## Sheets that contain selenium: computed electron affinity, ionisation energy and minimum direct gap

We look at 9 sheets that contain selenium in this table. The electron affinity, ionisation energy and minimum direct gap were calculated with rVV10, using the unnamed plane-wave code.

```
crystal                         form  electron affinity (eV)  ionisation energy (eV)  minimum direct gap (eV)
GeSe                    single layer                    3.55                    4.78                    1.226
Sc2Ge2Se5                   2 layers                    5.06                    5.99                    0.933
BiSbTeSe2    turned 180°, Se over Se                    5.03                    5.63                    0.780
PtSnSe4                     4 layers                    5.07                    5.35                    0.699
SbSe2                       2 layers                    4.25                    5.00                    1.042
BiSb5Te6Se3                 2 layers                    4.75                    5.12                    0.457
Mo5Te2Se8                   2 layers                    4.05                    5.11                    1.246
PtSe2                       2 layers                    4.83                    5.16                    0.858
WSe2                        5 layers                    3.98                    5.00                    1.437
```

In most cases a larger minimum direct gap goes with a smaller electron affinity. The tendency does not always hold. For Sc2Ge2Se5 the minimum direct gap is 0.933 eV, for BiSb5Te6Se3 it is 0.457 eV. The electron affinity of Sc2Ge2Se5 is 5.06 eV, which is larger than the 4.75 eV of BiSb5Te6Se3. WSe2 has the largest minimum direct gap in the table, at 1.437 eV. BiSb5Te6Se3 has the smallest minimum direct gap, at 0.457 eV. The 3 crystals that contain antimony have a mean minimum direct gap of 0.760 eV. For the others the mean is 1.067 eV.